Calculated with r2SCAN in the unnamed code: distance to the site's neighbours and change in volume per atom of 13 point defects in crystals that contain oxygen.

```
crystal    crystal structure                                                              defect  mean distance to neighbours (Å)  change in volume (%)
WO3                   P6/mmm                                                            5.56% Si                             1.78                  1.12
ZnO                 wurtzite                                                            5.56% Te                             2.34                  3.45
NbGaO4                  P2/c                                          Mo-doped, cell of 48 atoms                             1.98                 -0.10
PbTiO3                  P4mm                                                               25% V                             1.91                  0.73
Cd2SO                   Cmmm  N-doped, +0.5% biaxial strain in the (110) plane, cell of 32 atoms                             2.35                 -2.25
Ba3SiO5               I4/mcm                                          Ti-doped, cell of 36 atoms                             1.80                  1.54
Mg2ZnO3                P-3m1                                          In-doped, cell of 48 atoms                             2.19                  2.91
ZrO2                  P2_1/c                                          Mo-doped, cell of 24 atoms                             2.11                 -1.21
LaY3O6                  P3m1                                          Ca-doped, cell of 40 atoms                             2.31                  0.45
InO                   I4/mmm                                                              10% Pb                             2.31                  3.68
SnO2                    Pa-3                                          Te-doped, cell of 24 atoms                             2.17                  2.35
ScGa2InO6                 R3                                          Al-doped, cell of 40 atoms                             1.98                 -1.85
SrRu2O6                P-31m                                          Mn-doped, cell of 27 atoms                             1.89                 -0.45
```

Here the distance to the site's neighbours varies without a clear connection to the change in volume per atom. The change in volume per atom ranges from -2.25 % for N-doped Cd2SO to 3.68 % for InO with 10% Pb.